Here we look at 17 point defects in crystals that contain yttrium. For each one, the table gives the outward shift of the neighbours and defect formation energy, calculated with MACE-MPA-0 using MACE.

| crystal | crystal structure | defect | mean outward shift of neighbours (Å) | defect formation energy (eV) |
|---|---|---|---|---|
| YHfFe4 | F-43m | Y vacancy, cell of 23 atoms | -0.088 | 1.9 |
| YAuSn | P6_3mc | Au vacancy, cell of 35 atoms | -0.087 | 1.6 |
| YSc2In2N5 | C2/m | Sc-on-In antisite, cell of 30 atoms | -0.054 | -4.5 |
| LiYAlSi2 | Imm2 | Li-on-Al antisite, cell of 35 atoms | -0.017 | 0.2 |
| Th3Y | Cu3Au type | Th-on-Y antisite, cell of 32 atoms | -0.015 | 0.0 |
| YAl2 | cubic Laves | Y vacancy, cell of 23 atoms | -0.009 | 2.4 |
| YAlNi | P-62m | Ni-on-Al antisite, cell of 27 atoms | -0.005 | 0.9 |
| YTiSi | P4/nmm | Si vacancy, cell of 23 atoms | 0.002 | 3.3 |
| YMg2 | P6_3/mmc | Y vacancy, cell of 35 atoms | 0.025 | 1.8 |
| YPdBi | half-Heusler | Bi vacancy, cell of 23 atoms | 0.040 | 3.3 |
| YAlO3 | Pnma | O vacancy (4-fold site), cell of 39 atoms | 0.105 | 7.0 |
| YScInN3 | P3m1 | Y vacancy, cell of 23 atoms | 0.108 | 6.2 |
| LaYTa2O8 | P2 | O vacancy (site 2 of 4), cell of 23 atoms | 0.109 | 6.3 |
| La5YO9 | R3 | O vacancy (site 5 of 5), cell of 29 atoms | 0.121 | 5.9 |
| YTaO4 | I-4m2 | O vacancy (next to 2 Ta), cell of 29 atoms | 0.195 | 6.0 |
| Y2Sc3InN6 | Pm | Y vacancy (site 1 of 2), cell of 35 atoms | 0.197 | 7.2 |
| Y2O3 | Ia-3 | Y vacancy (site 2 of 2), cell of 39 atoms | 0.356 | 2.7 |

There is a tendency here: a larger outward shift of the neighbours usually goes along with a higher defect formation energy. Here is one case that does not fit: the outward shift of the neighbours is 0.356 Å for the Y vacancy in Y2O3 and 0.105 Å for the O vacancy in YAlO3, while the defect formation energy is 2.7 eV for the Y vacancy in Y2O3 and 7.0 eV for the O vacancy in YAlO3, so the Y vacancy in Y2O3 has the lower defect formation energy of the two. The defect formation energy runs from -4.5 eV for the Sc-on-In antisite in YSc2In2N5 up to 7.2 eV for the Y vacancy in Y2Sc3InN6. We treat every defect as neutral, with energies given for atoms exchanged with the pure elements.